Calculated volume per atom and density of crystals that contain nickel

I calculated the volume per atom and density of 9 crystals that contain nickel with vdW-DF3-opt2, using Quantum ESPRESSO, and collect the results in the table below. The mean atomic mass column requires no calculation, as it is determined by the formula of each crystal.

| crystal | structure | volume per atom (Å³) | mean atomic mass (u) | density (g/cm³) |
|---|---|---|---|---|
| AlNi | CsCl type | 11.86 | 42.84 | 5.996 |
| TiNi6Si4 | P-6m2 | 11.87 | 46.58 | 6.518 |
| ZrNi6Si4 | P-6m2 | 12.16 | 50.52 | 6.899 |
| ZnNiSb | half-Heusler | 17.13 | 81.94 | 7.943 |
| InNiSb | half-Heusler | 20.28 | 98.42 | 8.060 |
| TaNi6Si4 | P-6m2 | 11.86 | 58.68 | 8.216 |
| Ti2NiPtGe2 | P-4m2 | 16.16 | 82.46 | 8.472 |
| InNi2Cu | P4/mmm | 12.96 | 73.94 | 9.477 |
| NiPt | CsCl type | 12.92 | 126.89 | 16.313 |

The volume per atom and the mean atomic mass broadly go together in this table. A larger volume per atom usually comes with a higher mean atomic mass. An exception is ZnNiSb: its volume per atom of 17.13 Å³ is larger than that of NiPt (12.92 Å³), but its mean atomic mass is lower, 81.94 u compared with 126.89 u. Averaged over the 3 crystals that contain silicon, the volume per atom is 11.96 Å³. For the other crystals the mean is 15.22 Å³. Although the volume per atom is almost equal for InNi2Cu (12.96 Å³) and NiPt (12.92 Å³), the mean atomic mass is 73.94 u for the former and 126.89 u for the latter.